# Calculated formation energy, mean nearest-neighbour distance and Fermi velocity of crystals that contain tellurium

For 8 crystals that contain tellurium, the formation energy, mean nearest-neighbour distance and Fermi velocity were calculated with PBEsol using VASP 6.6.1, and the results are given in the following table. The mean atomic mass was determined from the chemical formula and not from the calculations.

```
crystal   structure  formation energy (eV/atom)  mean nearest-neighbour distance (Å)  mean atomic mass (u)  mean Fermi velocity (×10⁵ m/s)
TaTeF2       P4/mmm                     -1.6733                                2.186                    87                             5.0
CaTe3        P4/mmm                     -0.7612                                3.137                   106                            15.4
LiVTe2         R-3m                     -0.5030                                2.787                    78                             1.1
Co2TeO         P3m1                     -0.2850                                2.007                    65                             1.9
CrCuTe2       P-3m1                     -0.0432                                2.745                    93                             4.2
CoCuTeSe        R3m                     -0.0413                                2.478                    82                             3.9
SbTe      rock salt                     -0.0015                                3.119                   125                            13.5
AuSbTe2        P3m1                      0.1578                                2.770                   143                             4.5
```

The table showed a tendency for the mean atomic mass to be higher in crystals where the Fermi velocity was higher. Compared with AuSbTe2, CaTe3 had a higher Fermi velocity, 15.4 ×10⁵ m/s against 4.5 ×10⁵ m/s, and yet a lower mean atomic mass, 106 u against 143 u, contrary to the tendency.